For 17 crystals of two elements, the mean nearest-neighbour distance and density were calculated with SOGGA11 using VASP 6.6.1, and the results are given below. The mean atomic mass is taken from the formula, so it is not an output of the calculations.

```
crystal    structure  mean nearest-neighbour distance (Å)  mean atomic mass (u)  density (g/cm³)
FePb          P6/mmm                               2.7820                 131.5            10.63
GeSn     zinc blende                               2.6516                  95.7             5.53
Ga2Mo3        P4/mbm                               2.5533                  85.5             9.16
InFe          P6/mmm                               2.7203                  85.3             7.35
Hf3N4           C2/m                               2.1584                  84.5            10.65
AlAg2         I4/mmm                               2.7767                  80.9             7.75
Mo3P2         P4/mbm                               2.4897                  70.0             8.10
Al2Mo3        P4/mbm                               2.5413                  68.4             7.42
CoGe2       fluorite                               2.4692                  68.1             7.31
Si2Sn       I4_1/amd                               2.4542                  58.3             3.96
SiGe     zinc blende                               2.3976                  50.4             3.94
GeS2          rutile                               2.3360                  45.6             3.68
TeO3            Pnma                               1.9136                  43.9             5.78
GaN         wurtzite                               1.9457                  41.9             6.10
CoSi2       fluorite                               2.3363                  38.4             4.87
GeO2          rutile                               1.8795                  34.9             6.08
Si2C        I4_1/amd                               1.9149                  22.7             2.94
```

The density and the mean atomic mass tend to rise together: a higher density usually goes with a higher mean atomic mass. The tendency does not hold for Al2Mo3 and GeSn. Although the density of Al2Mo3 is higher (7.42 g/cm³ against 5.53 g/cm³), its mean atomic mass is lower (68.4 u against 95.7 u). Compared with Al2Mo3, the crystal GeSn has heavier atoms but still the lower density. Its larger volume per atom, 28.70 Å³ against 15.30 Å³, accounts for this. Taking the 4 crystals that contain silicon separately, their mean density is 3.93 g/cm³, compared with 7.35 g/cm³ for the remaining crystals.